# Minimum direct gaps for a set of crystals of space group R3m

This section reports the minimum direct gaps of 11 crystals of space group R3m. The values were computed at the r2SCAN+rVV10 level using VASP 6.6.1. Structural relaxation preceded these calculations and was done with PBE. The mean atomic mass requires no calculation of the crystal. It is fixed by the composition.

```
crystal     minimum direct gap (eV)  mean atomic mass (u)
SrSnO2                          2.7                  59.6
InAlSb2                         0.6                  96.3
In5As3P2                        0.2                  86.1
Ga5As3P2                        1.0                  63.5
ScBiO3                          3.8                  60.4
Ga3Sb2P5                        0.6                  60.8
AlIn3As2P2                      0.8                  72.9
BaSnO2                          2.6                  72.0
GaAlP2                          2.1                  39.7
In2AsP                          0.3                  83.9
Al5As3P2                        2.5                  42.2
```

Where the mean atomic mass is higher, the minimum direct gap is mostly smaller. The tendency does not hold for ScBiO3 and GaAlP2: ScBiO3 has the higher mean atomic mass, 60.4 u against 39.7 u, but a larger minimum direct gap, 3.8 eV against 2.1 eV. The mean atomic mass hardly separates ScBiO3 (60.4 u) from Ga3Sb2P5 (60.8 u). The minimum direct gap does, with 3.8 eV against 0.6 eV.